# Crystals of four elements and their volume per atom and density of states near the Fermi level

PBEsol calculations performed in GPAW 26.7.0 provide the volume per atom and density of states near the Fermi level of the 17 crystals of four elements collected here.

```
crystal              volume per atom (Å³)  DOS within 0.2 eV of the Fermi level (states/eV per atom)
ZnPb2TeSe2 (P-3m1)                 26.125                                                      0.045
Ba2Cu2SbP (P-6m2)                  25.540                                                      0.216
GaAgTeSe (Pm)                      22.073                                                      0.386
Zr2HfWSi4 (Pm)                     16.209                                                      0.493
YGaH2Se2 (Pmm2)                    15.236                                                      0.449
Ti2TaNbRu4 (P4/mmm)                14.776                                                      0.723
Ti2W2Si3Ge (Pmm2)                  14.638                                                      0.407
Ti3V3GaGe (R3)                     14.389                                                      1.669
La2MgBiO6 (R-3)                    14.023                                                      0.436
TiVSi2Ge2 (F222)                   14.019                                                      0.352
ZnFeCuMo (P4mm)                    12.852                                                      0.610
Mg2CdSnO4 (P4/mmm)                 12.490                                                      0.106
MnFe2Ni5Pt2 (P4mm)                 11.909                                                      1.295
V2Mn3Ga2Co (R3m)                   11.730                                                      0.486
NbWSi3C5 (P3m1)                    11.486                                                      0.315
Ta2NbW2C5 (C2/m)                   10.664                                                      0.393
Ta2WMo2C5 (P3m1)                   10.626                                                      0.409
```

ZnPb2TeSe2 and Ta2WMo2C5 mark the two ends of the volume per atom range, at 26.125 Å³ and 10.626 Å³ respectively. Neither a rising nor a falling trend of the density of states near the Fermi level with the volume per atom can be identified in these data. Separating the 3 crystals that contain selenium from the others gives mean volumes per atom of 21.145 Å³ and 13.954 Å³, respectively.